## Calculated effective hole mass and band gap for crystals that contain tellurium

For 6 crystals that contain tellurium, the effective hole mass and band gap below were calculated with PBE in ABINIT. All calculations use structures relaxed earlier with PBEsol. Unlike the other columns, the mean atomic mass follows directly from the formula.

```
crystal	structure	mean atomic mass (u)	hole mass (mₑ)	band gap (eV)
CdPbTeSe	P3m1	132	0.5	0.624
Cd5HgTe6	P3m1	127	0.1	0.382
CdTe	zinc blende	120	0.2	0.748
MgCdTe2	R3m	98	0.3	1.385
Rb2TeBr3Cl3	R3m	72	1.7	2.172
Zn3Be3Te2Se3S	P31m	62	0.4	2.010
```

Effective hole mass and band gap mostly rise together here. CdPbTeSe runs against this: its effective hole mass is larger than that of MgCdTe2 (0.5 mₑ against 0.3 mₑ), but its band gap is smaller (0.624 eV against 1.385 eV). The effective hole mass is largest for Rb2TeBr3Cl3 (1.7 mₑ) and smallest for Cd5HgTe6 (0.1 mₑ).